## Calculated density and volume per atom for crystals of space group C2/m

We calculated the density and volume per atom of 6 crystals of space group C2/m with PBEsol. The runs were done in GPAW 26.7.0. The table below collects the results. Unlike the other columns, the mean atomic mass comes from the formula.

| crystal | mean atomic mass (u) | density (g/cm³) | volume per atom (Å³) |
|---|---|---|---|
| Si2GeC3 | 27.47 | 4.032 | 11.313 |
| Sc2Ge2O7 | 31.56 | 4.187 | 12.516 |
| ScIn2Cu3O6 | 46.77 | 5.821 | 13.342 |
| Ge5Sn2Se7 | 82.38 | 5.976 | 22.892 |
| Ga3Tl5 | 153.88 | 10.377 | 24.624 |
| In | 114.82 | 7.430 | 25.661 |

The volume per atom spans from 11.313 Å³ for Si2GeC3 to 25.661 Å³ for In. A larger volume per atom usually goes with a higher mean atomic mass in this set.

An exception appears for In and Ga3Tl5. Their volumes per atom are 25.661 Å³ and 24.624 Å³, so the volume per atom of In is larger. Their mean atomic masses are 114.82 u and 153.88 u, so the mean atomic mass of In is lower. We separate the 3 crystals that contain germanium from the rest. Their mean volume per atom is 15.574 Å³, against 21.209 Å³ for the others.